Table of volume per atom and density of states near the Fermi level for crystals of two elements

Using VASP with PBEsol, we calculated the volume per atom and density of states near the Fermi level of 13 crystals of two elements. Here are the numbers.

| crystal | volume per atom (Å³) | DOS within 0.2 eV of the Fermi level (states/eV per atom) |
|---|---|---|
| LaGe2 (I4/mmm) | 25.6 | 0.5 |
| Si3Sn5 (P1) | 25.6 | 0.3 |
| CaSi2 (P6/mmm) | 19.8 | 0.5 |
| HfAl (WC type) | 19.0 | 1.1 |
| TiAl3 (C2/m) | 16.2 | 0.5 |
| TiMo4 (R-3m) | 15.8 | 0.9 |
| TiAl3 (Cu3Au type) | 15.4 | 0.6 |
| Ga3W2 (P4/m) | 15.0 | 0.5 |
| AgC6 (P6/mmm) | 13.4 | 0.1 |
| W2N (rutile) | 12.4 | 0.6 |
| Cu3Si (Fm-3m) | 11.6 | 0.2 |
| TiFe3 (Cu3Au type) | 11.5 | 1.4 |
| VCo3 (Cu3Au type) | 10.4 | 0.9 |

We see no clear link between the density of states near the Fermi level and the volume per atom for these crystals.